# Surface energy and mean nearest-neighbour distance in a set of films that contain platinum

For 9 films that contain platinum, the surface energy and mean nearest-neighbour distance given below were calculated with SevenNet-l3i5 using SevenNet.

```
crystal            crystal structure    film  surface energy (J/m²)  mean nearest-neighbour distance (Å)
CoNiPt(100)                     Imm2   5.3 Å                  2.438                                 2.40
Pt2Mo(001)                      Immm   4.2 Å                  2.134                                 2.67
FeNi2Pt(11-20)                 P-6m2   7.9 Å                  1.961                                 2.41
FePt(11-20)                     R-3m   6.7 Å                  1.950                                 2.52
Cu4Pt(001)                      Immm  13.0 Å                  1.830                                 2.55
PtRu(11-20)                  WC type   8.2 Å                  1.686                                 2.58
PtSi(001)                       Pnma   8.9 Å                  1.268                                 2.45
PtS(101)                    P4_2/mmc   9.0 Å                  0.654                                 2.30
Cs2PtI3Cl3(11-20)                R3m   4.0 Å                  0.044                                 2.72
```

Among these crystals, Cs2PtI3Cl3(11-20) has the lowest surface energy, 0.044 J/m², while that of CoNiPt(100) is highest, 2.438 J/m². No clear link between mean nearest-neighbour distance and surface energy can be seen in these values.